Calculations with PBE0 in PySCF 2.15.1 were carried out for 8 crystals of space group P3m1. The table gives the resulting band gaps. The atomic positions and cell parameters were fixed at the result of a preceding relaxation with r2SCAN. Mean atomic masses are included for reference. They follow from the formula and are not outputs of the calculations.

```
crystal    mean atomic mass (u)  band gap (eV)
GaInAs2                    83.6          1.002
AlGaInSb3                  96.1          1.033
Ga3AlAs4                   67.0          2.018
LiScS2                     29.0          3.704
AlGaInN3                   42.3          2.627
AlGaInP3                   50.7          2.582
AlGaInAs3                  72.7          1.471
ScCuS2                     43.2          2.432
```

Of the crystals in the table, LiScS2 has the largest band gap at 3.704 eV, and GaInAs2 the smallest at 1.002 eV. As a rule, the crystals whose band gap is larger are those whose mean atomic mass is lower. The tendency is not without exceptions. The tendency does not hold for AlGaInSb3 and GaInAs2: with 1.033 eV the band gap of AlGaInSb3 is larger than the 1.002 eV of GaInAs2, while the mean atomic mass of AlGaInSb3, 96.1 u, is higher than that of GaInAs2, 83.6 u. The band gap decreases monotonically in the series AlGaInN3 2.627 eV, AlGaInP3 2.582 eV, AlGaInAs3 1.471 eV, AlGaInSb3 1.033 eV, where only one element varies, down a group of the periodic table.